**Films that contain silicon, work function and density of states near the Fermi level from calculation**

The table lists the calculated work function and density of states near the Fermi level of 8 films that contain silicon, obtained with PBEsol in GPAW 26.7.0.

```
crystal          crystal structure                     film  work function (eV)  DOS within 0.2 eV of the Fermi level (states/eV per atom)
Ti4CuSi3(100)                    –  13 Å, Cu at the surface               3.115                                                       0.69
ZrTiSi2(100)                     –   7 Å, Zr at the surface               3.604                                                       0.53
TiSi(010)                        –   8 Å, Ti at the surface               3.653                                                       0.85
TiSi2(001)                       –   8 Å, Ti at the surface               3.776                                                       0.78
CoNiSi2(010)                Pmc2_1                   11.5 Å               4.259                                                       0.50
CoNi2PtSi4(010)                  –  12 Å, Pt at the surface               4.692                                                       0.41
Pt2SiGe(010)                Pmc2_1                   18.0 Å               4.751                                                       0.37
W3Si4Ge2(100)                 C2/m                    6.0 Å               5.007                                                       0.41
```

The work function broadly runs against the density of states near the Fermi level: crystals whose density of states near the Fermi level is higher mostly have a smaller work function. TiSi(010) departs from this: its density of states near the Fermi level is higher than that of Ti4CuSi3(100) (0.85 states/eV per atom against 0.69 states/eV per atom), yet its work function is larger (3.653 eV against 3.115 eV).

A second deviation occurs between TiSi2(001) and ZrTiSi2(100), where the higher density of states near the Fermi level belongs to TiSi2(001) (0.78 states/eV per atom against 0.53 states/eV per atom) but the work function of TiSi2(001), 3.776 eV, is larger than that of ZrTiSi2(100), 3.604 eV. Of the crystals listed, TiSi(010) has the highest density of states near the Fermi level (0.85 states/eV per atom) and Pt2SiGe(010) the lowest density of states near the Fermi level (0.37 states/eV per atom). The density of states near the Fermi level averages 0.71 states/eV per atom among the 4 crystals that contain titanium and 0.42 states/eV per atom among the rest.